# Crystals of space group Cmmm that contain oxygen: formation energy, effective electron mass and band gap

What follows is a table of 6 crystals of space group Cmmm that contain oxygen. The formation energy, effective electron mass and band gap in it were calculated at the PBE level with Quantum ESPRESSO. Keep in mind that the mean atomic mass comes from the formula, not from the calculations.

\begin{tabular}{lrrrr}
\hline
crystal & formation energy (eV/atom) & electron mass (mₑ) & band gap (eV) & mean atomic mass (u) \\
\hline
Ba2Br2O & -2.3450 & 0.633 & 3.019 & 90.1 \\
Ba3ZrHf2O9 & -3.3426 & 0.513 & 3.457 & 66.9 \\
BaSrHf2O6 & -3.3593 & 0.494 & 3.686 & 67.8 \\
Lu2YAl3O9 & -3.1272 & 0.470 & 3.070 & 44.3 \\
Nb2WO8 & -2.4305 & 0.371 & 1.152 & 45.2 \\
Sr2I2O & -2.0191 & 0.659 & 2.537 & 89.0 \\
\hline
\end{tabular}

Of all the entries, Nb2WO8 has the smallest band gap (1.152 eV), while BaSrHf2O6 has the largest (3.686 eV). Looking down the columns, crystals with a higher formation energy usually show a smaller band gap.

Ba2Br2O and Nb2WO8 go against the trend. The formation energy is higher for Ba2Br2O (-2.3450 eV/atom versus -2.4305 eV/atom), but the band gap of Ba2Br2O (3.019 eV) is larger than that of Nb2WO8 (1.152 eV). The 3 crystals that contain barium have a mean band gap of 3.387 eV, and the rest have a mean of 2.253 eV. With PBE, calculated band gaps are usually smaller than the measured values.